### Ionisation energy and band gap for a set of films that contain arsenic

Calculations with r2SCAN, carried out in VASP, provide the ionisation energy and band gap of the 9 films that contain arsenic listed in the table below. Structural relaxation had been carried out beforehand with PBEsol, and the resulting structures were used without further change.

| crystal | crystal structure | film | ionisation energy (eV) | band gap (eV) |
|---|---|---|---|---|
| Rh4As3PTe4(001) | – | 12 Å, P at the surface | 4.9 | 0.19 |
| BAs(110) | – | 14 Å, As at the surface | 5.3 | 0.55 |
| GaInSbAs(11-20) | P3m1 | 6.4 Å | 5.1 | 0.55 |
| GaInBiAs(11-20) | R3m | 4.4 Å | 4.9 | 1.28 |
| Al3In2As5(11-20) | R3m | 8.3 Å | 5.4 | 1.41 |
| Al4InAs2P3(100) | Imm2 | 8.0 Å | 5.6 | 1.44 |
| Ga2In3As2P3(11-20) | R3m | 8.2 Å | 5.4 | 1.49 |
| B6As(0001) | R-3m | 7.9 Å | 5.7 | 1.49 |
| Al5As2P3(11-20) | R3m | 7.9 Å | 5.9 | 1.56 |

The 3 crystals that contain aluminium have a mean ionisation energy of 5.6 eV, against 5.2 eV for the remaining crystals. The band gap and the ionisation energy tend to increase together: crystals with a larger band gap mostly show a higher ionisation energy. Compared with BAs(110), GaInBiAs(11-20) has the larger band gap (1.28 eV against 0.55 eV) and nevertheless the lower ionisation energy (4.9 eV against 5.3 eV), contrary to the tendency.